**Calculated change in volume per atom, distance to the site's neighbours and substitution energy for molybdenum-doped crystals**

Below are change in volume per atom, distance to the site's neighbours and substitution energy of 11 molybdenum-doped crystals. None of the values is measured. They were computed in the unnamed code with PBE.

| crystal | crystal structure | defect | change in volume (%) | mean distance to neighbours (Å) | substitution energy (eV) |
|---|---|---|---|---|---|
| HfNbW2C3 | R3m | Mo-doped, cell of 28 atoms | -0.9 | 2.1626 | 0.7 |
| Ti6CN5 | Cmmm | Mo-doped, cell of 24 atoms | 0.4 | 2.1768 | 2.9 |
| Ta2Nb3N5 | P-6m2 | Mo-doped, cell of 40 atoms | -0.4 | 2.2174 | 1.3 |
| Ti2NbAlC2 | P3m1 | Mo-doped, cell of 48 atoms | -0.4 | 2.2290 | 0.9 |
| TaNb2N3 | Cm | Mo-doped, cell of 36 atoms | -0.4 | 2.2313 | 1.7 |
| Fe2CoNiB4 | Pm | Mo-doped, cell of 32 atoms | 2.5 | 2.2341 | 0.7 |
| Mn2AlB2 | Cmmm | Mo-doped, cell of 25 atoms | 2.9 | 2.2371 | 0.5 |
| NbCr2 | cubic Laves | Mo-doped, cell of 24 atoms | 1.5 | 2.5249 | 0.3 |
| TiWSi2 | P-6m2 | Mo-doped, cell of 36 atoms | 0.0 | 2.5676 | -0.4 |
| W2B | I4/mcm | Mo-doped, −2% biaxial strain in the (001) plane, cell of 24 atoms | -0.1 | 2.7561 | -0.1 |
| Al3Ir | P6_3/mmc | Mo-doped, cell of 48 atoms | 0.5 | 2.7616 | -0.1 |

The substitution energy and the distance to the site's neighbours tend to move in opposite directions. Crystals with a higher substitution energy mostly have a smaller distance to the site's neighbours. Mo-doped TaNb2N3 goes against this trend. Its substitution energy is higher than that of Mo-doped HfNbW2C3, 1.7 eV against 0.7 eV. Yet its distance to the site's neighbours is larger, 2.2313 Å against 2.1626 Å. The distance to the site's neighbours spans from 2.1626 Å for Mo-doped HfNbW2C3 to 2.7616 Å for Mo-doped Al3Ir.

The defects carry no charge. The energies assume atoms are exchanged with the pure elements.